### Grüneisen parameter, bulk modulus, Young's modulus and density for a set of crystals of space group P-4m2

This table contains 8 crystals of space group P-4m2 together with their Grüneisen parameter, bulk modulus, Young's modulus and density, each calculated with PBEsol as implemented in VASP 6.6.1.

```
crystal     Grüneisen parameter at 300 K  bulk modulus (GPa)  Young's modulus (GPa)  density (g/cm³)
MgHgTe2                            0.367                  39                  33.98            5.867
Al3InSb4                           0.518                  51                  67.79            4.636
Al3GaSb4                           0.564                  53                  74.58            4.539
Cd3HgS4                            0.409                  61                  46.93            5.535
Li2Al2SiGe                         1.145                  63                 123.07            2.691
Ga3InAs4                           0.732                  63                  92.47            5.392
AlGa2InAs4                         0.671                  66                  93.45            5.012
Nb2Fe2SbAs                         1.627                 194                 242.42            8.558
```

The Young's modulus tends to increase with the Grüneisen parameter: crystals whose Grüneisen parameter is larger mostly have a higher Young's modulus. Although the Grüneisen parameter of Ga3InAs4 (0.732) is larger than that of AlGa2InAs4 (0.671), the Young's modulus of Ga3InAs4 (92.47 GPa) is lower than that of AlGa2InAs4 (93.45 GPa). Nb2Fe2SbAs has the highest Young's modulus of all entries, 242.42 GPa, while MgHgTe2 has the lowest Young's modulus, 33.98 GPa. Averaged over the 3 crystals that contain arsenic, the Young's modulus is 142.78 GPa, while the other crystals give a mean of 69.27 GPa.